### Distance to the site's neighbours and maximum gap near the Fermi level of point defects in crystals that contain sulfur, calculated values

The table below gives the distance to the site's neighbours and maximum gap near the Fermi level of 9 point defects in crystals that contain sulfur, all calculated with rSCAN in GPAW 26.7.0.

| crystal | crystal structure | defect | mean distance to neighbours (Å) | max. gap near the Fermi level (eV) |
|---|---|---|---|---|
| TiSn3S8 | R-3m | 12.5% I | 3.028 | 0.470 |
| TaCu3S4 | P-43m | 25% Cl | 2.902 | 0.556 |
| CdS | rock salt | 12.5% Lu | 2.718 | 0.831 |
| LiGaS2 | R3m | 12.5% Br | 2.709 | 0.790 |
| Li3NbS4 | P-43m | 16.7% Ga | 2.697 | 2.102 |
| Zn2SeS | P3m1 | 25% Li | 2.466 | 2.453 |
| ZnS | zinc blende | 25% Ag | 2.463 | 2.113 |
| Mg2Zn3CdS6 | P3m1 | 16.7% P | 2.399 | 1.494 |
| MoS2 | – | 12.5% P, sheet | 2.394 | 1.192 |

The distance to the site's neighbours and the maximum gap near the Fermi level mostly run opposite: where the distance to the site's neighbours is larger, the maximum gap near the Fermi level tends to be smaller. An exception is Zn2SeS with 25% Li: its distance to the site's neighbours is larger than that of MoS2 with 12.5% P (2.466 Å against 2.394 Å), yet its maximum gap near the Fermi level is larger (2.453 eV against 1.192 eV). Of the crystals, 3 contain zinc. Their mean maximum gap near the Fermi level is 2.020 eV, that of the others 0.990 eV. The distance to the site's neighbours of LiGaS2 with 12.5% Br is 2.709 Å, that of Li3NbS4 with 16.7% Ga 2.697 Å, almost equal. Their maximum gaps near the Fermi level differ clearly, 0.790 eV against 2.102 eV.